# Titanium-doped crystals and their change in volume per atom, substitution energy and distance to the site's neighbours

The change in volume per atom, substitution energy and distance to the site's neighbours given below for 14 titanium-doped crystals were obtained from PET-OMat-S calculations performed with UPET.

\begin{tabular}{lrrrrr}
\hline
crystal & crystal structure & defect & change in volume (\%) & substitution energy (eV) & mean distance to neighbours (Å) \\
\hline
Cr2CdSe4 & spinel & Ti-doped, cell of 28 atoms & 0.96 & -1.2 & 2.6017 \\
Ta3Nb & Fm-3m & Ti-doped, cell of 32 atoms & -0.19 & 0.1 & 2.8723 \\
Sc4InN5 & I4/m & Ti-doped, cell of 30 atoms & -1.40 & 0.7 & 2.1743 \\
YSc2N3 & P-3m1 & Ti-doped, cell of 24 atoms & -1.85 & 0.4 & 2.2064 \\
ZrHfC & Pmn2\_1 & Ti-doped, cell of 24 atoms & -1.12 & 0.2 & 2.1929 \\
Zr4WC5 & R-3m & Ti-doped, cell of 40 atoms & -0.76 & 0.3 & 2.2575 \\
ZrNb2CN2 & Immm & Ti-doped, cell of 30 atoms & -1.32 & 0.2 & 2.2096 \\
V7Co & Im-3m & Ti-doped, cell of 32 atoms & 0.70 & 0.4 & 2.6084 \\
FeCo & CsCl type & Ti-doped, cell of 32 atoms & 1.04 & -0.2 & 2.5044 \\
BaHfAl4 & F-43m & Ti-doped, cell of 24 atoms & -0.13 & 0.3 & 3.3426 \\
Zr2HfCN2 & I4mm & Ti-doped, cell of 30 atoms & -0.89 & 0.5 & 2.2851 \\
ScAlCl6 & R-3 & Ti-doped, cell of 32 atoms & 0.92 & -0.5 & 2.4097 \\
Zr3HfC4 & Cmmm & Ti-doped, −2.4\% biaxial strain in the (110) plane, cell of 32 atoms & -0.49 & 0.5 & 2.2721 \\
TaCd3 & P4/mmm & Ti-doped, +0.5\% biaxial strain in the (001) plane, cell of 32 atoms & 0.16 & -1.2 & 3.0240 \\
\hline
\end{tabular}

The distance to the site's neighbours and the change in volume per atom are positively correlated in this set, in that a larger distance to the site's neighbours usually goes together with a larger change in volume per atom. The trend does not hold for Ti-doped BaHfAl4 and Ti-doped FeCo. The distance to the site's neighbours is larger for Ti-doped BaHfAl4 (3.3426 Å) than for Ti-doped FeCo (2.5044 Å), but the change in volume per atom of Ti-doped BaHfAl4, −0.13 %, is smaller than the 1.04 % of Ti-doped FeCo. The change in volume per atom ranges from −1.85 % for Ti-doped YSc2N3 to 1.04 % for Ti-doped FeCo. The 4 crystals that contain nitrogen have a mean change in volume per atom of −1.36 %, compared with 0.11 % for the remainder. The defects considered are neutral. Defect energies are given with respect to the pure elements as the reservoirs for added or removed atoms.